Table of maximum gap near the Fermi level and distance to the site's neighbours for sulfur-doped crystals

Below are 7 sulfur-doped crystals with their maximum gap near the Fermi level and distance to the site's neighbours. All values are calculated, with PBE in the unnamed plane-wave code.

\begin{tabular}{lrrrr}
\hline
crystal & crystal structure & defect & max. gap near the Fermi level (eV) & mean distance to neighbours (Å) \\
\hline
KCl & rock salt & S-doped, cell of 32 atoms & 3.9 & 3.237 \\
Ga2In2AsP3 & Cmm2 & S-doped, cell of 32 atoms & 0.3 & 2.575 \\
Ga4In3As2P5 & Cm & S-doped, cell of 28 atoms & 0.3 & 2.548 \\
GaAlAs2 & Pmn2\_1 & S-doped, cell of 32 atoms & 0.8 & 2.492 \\
Sc5In2N7 & C2/m & S-doped, cell of 28 atoms & 0.9 & 2.460 \\
Al2TeSe & – & S-doped, sheet, cell of 48 atoms & 1.6 & 2.395 \\
AuBr & Fddd & S-doped, +2\% biaxial strain in the (110) plane, cell of 32 atoms & 1.7 & 2.240 \\
\hline
\end{tabular}

I split the table into the 3 crystals that contain gallium and the others. The mean maximum gap near the Fermi level is 0.5 eV for the first group and 2.0 eV for the second. In these data the distance to the site's neighbours shows no clear dependence on the maximum gap near the Fermi level.